# Estimated Vickers hardness and density for crystals that contain gallium

This page collects calculated estimated Vickers hardness and density for 14 crystals that contain gallium. The calculations used PET-OMat-S+D3(BJ) as implemented in UPET 0.3.1. Only the mean atomic mass is not a calculated value. It is derived from the formula.

| crystal | mean atomic mass (u) | estimated Vickers hardness (GPa) | density (g/cm³) |
|---|---|---|---|
| Al2GaIn2N5 (Cm) | 42.34 | 13.3 | 5.611 |
| Ga2AsP (Pmn2_1) | 61.34 | 6.7 | 4.737 |
| AlGa4As3P2 (R3m) | 59.26 | 6.4 | 4.517 |
| AlGaInP3 (Cm) | 50.74 | 6.2 | 3.853 |
| GaAs (zinc blende) | 72.32 | 5.9 | 5.229 |
| AlGa2In2P5 (C2) | 55.09 | 5.9 | 4.119 |
| Ga2In3P5 (C2) | 63.88 | 5.6 | 4.566 |
| GaIn5P6 (P3m1) | 69.14 | 4.8 | 4.655 |
| AlGaIn2As4 (P-4m2) | 78.25 | 4.5 | 5.081 |
| AlGa4Sb5 (R3m) | 91.47 | 4.5 | 5.261 |
| Al3Ga2InSb6 (C2) | 88.81 | 4.0 | 4.930 |
| Ga5InSb6 (P3m1) | 99.50 | 3.8 | 5.534 |
| AlGaIn2Sb3As (Amm2) | 95.82 | 3.6 | 5.275 |
| Ga4In3Sb7 (R3m) | 105.41 | 3.2 | 5.562 |

Al2GaIn2N5 has the highest estimated Vickers hardness, at 13.3 GPa. Ga4In3Sb7 has the lowest, at 3.2 GPa. Sorting by mean atomic mass roughly reverses the order by estimated Vickers hardness: a higher mean atomic mass mostly goes with a lower estimated Vickers hardness.

An exception appears with Ga2AsP, whose mean atomic mass of 61.34 u exceeds that of AlGaInP3 (50.74 u). Its estimated Vickers hardness, 6.7 GPa, is nevertheless higher than that of AlGaInP3, 6.2 GPa. The 5 crystals that contain antimony have a mean estimated Vickers hardness of 3.8 GPa, the others one of 6.6 GPa.